Crystals that contain germanium, with mean nearest-neighbour distances

We calculated the mean nearest-neighbour distances of 12 crystals that contain germanium with PBEsol, using GPAW 26.7.0. The table collects the results. Unlike the other columns, the mean atomic mass is taken from the formula alone.

```
crystal       structure  mean atomic mass (u)  mean nearest-neighbour distance (Å)
Si6Ge5Sn5            Cm                  70.3                                2.475
Ge4Sn3C3             Cm                  68.3                                2.183
TiTaGe2            Cmmm                  93.5                                2.596
Re3Ge             Pm-3n                 157.8                                2.513
Si3Ge5Sn4            Cm                  76.9                                2.476
ZrHfCo4SiGe3       Amm2                  75.1                                2.372
HfSiGeO6             P2                  41.7                                1.706
HfSi2GeO8            C2                  36.3                                1.673
VW2Ge6             C2/m                  94.9                                2.647
TiPdSiGe         Pmn2_1                  63.8                                2.539
CoCuSiGe         Pmc2_1                  55.8                                2.307
Ni3IrSi3Ge           Pm                  65.6                                2.318
```

The mean nearest-neighbour distance ranges from 1.673 Å for HfSi2GeO8 up to 2.647 Å for VW2Ge6. Crystals with a larger mean nearest-neighbour distance mostly have a higher mean atomic mass too. ZrHfCo4SiGe3 and TiPdSiGe are one counterexample. The mean nearest-neighbour distance of TiPdSiGe (2.539 Å) is larger than that of ZrHfCo4SiGe3 (2.372 Å), but the mean atomic mass of TiPdSiGe (63.8 u) is lower than that of ZrHfCo4SiGe3 (75.1 u). A further exception is TiTaGe2 compared with Re3Ge. By mean nearest-neighbour distance, TiTaGe2 comes out ahead with 2.596 Å against 2.513 Å. Its mean atomic mass is nonetheless lower, 93.5 u against 157.8 u. The mean nearest-neighbour distance of Si6Ge5Sn5 is 2.475 Å, that of Re3Ge 2.513 Å, close to each other. Yet the mean atomic mass is 70.3 u for Si6Ge5Sn5 and 157.8 u for Re3Ge.